Calculated volume per atom and Fermi velocity for 7 crystals that contain niobium (RPBE, SIESTA). Mean atomic mass comes straight from the formula, not from the calculations. Volumes from RPBE tend to be a little too large, which makes the densities a little too low.

| crystal | structure | volume per atom (Å³) | mean atomic mass (u) | mean Fermi velocity (×10⁵ m/s) |
|---|---|---|---|---|
| NbIr3 | Cu3Au type | 15.221 | 167 | 5.88 |
| NbWMo | I4mm | 16.864 | 124 | 7.66 |
| NbRh3 | Cu3Au type | 15.011 | 100 | 4.91 |
| NbRu | P4/mmm | 16.314 | 97 | 4.28 |
| NbVMo | I4mm | 16.093 | 80 | 4.15 |
| NbCo3 | Cu3Au type | 12.321 | 67 | 2.41 |
| NbSiC2 | P-4m2 | 12.784 | 36 | 3.34 |

Where the Fermi velocity is higher, the volume per atom tends to be larger as well. NbIr3 goes against this: its Fermi velocity is higher than that of NbRu (5.88 ×10⁵ m/s against 4.28 ×10⁵ m/s), yet its volume per atom of 15.221 Å³ is smaller than the 16.314 Å³ of NbRu. In the series NbCo3 12.321 Å³, NbRh3 15.011 Å³, NbIr3 15.221 Å³, where a single element is exchanged down its group, each step increases the volume per atom.